Mean nearest-neighbour distance and elastic constant C44 of crystals that contain iron

The values in the table are computed ones: the mean nearest-neighbour distance and elastic constant C44 of 8 crystals that contain iron, from SevenNet-0 runs in SevenNet 0.13.0.

| crystal | structure | mean nearest-neighbour distance (Å) | C44 (GPa) |
|---|---|---|---|
| Fe2Co3Ni5 | P4/mmm | 2.43 | 108 |
| FeCo2Pd | P4mm | 2.48 | 95 |
| FeCo3Ni3Pd | P-4m2 | 2.49 | 91 |
| Fe2Co3Ni3 | P4mm | 2.48 | 73 |
| ScFeO3 | R3c | 2.00 | 71 |
| MnFeCo4Ni2 | P3m1 | 2.45 | 71 |
| MgFeCo2 | Heusler | 2.53 | 70 |
| FeCo4Ni | P3m1 | 2.45 | 55 |

The mean nearest-neighbour distance spans the range from 2.00 Å for ScFeO3 to 2.53 Å for MgFeCo2. Knowing the mean nearest-neighbour distance of a crystal in this table tells you little about its elastic constant C44. With nearly equal mean nearest-neighbour distance (2.43 Å and 2.45 Å), Fe2Co3Ni5 and MnFeCo4Ni2 still end up with quite different values of the elastic constant C44, 108 GPa and 71 GPa.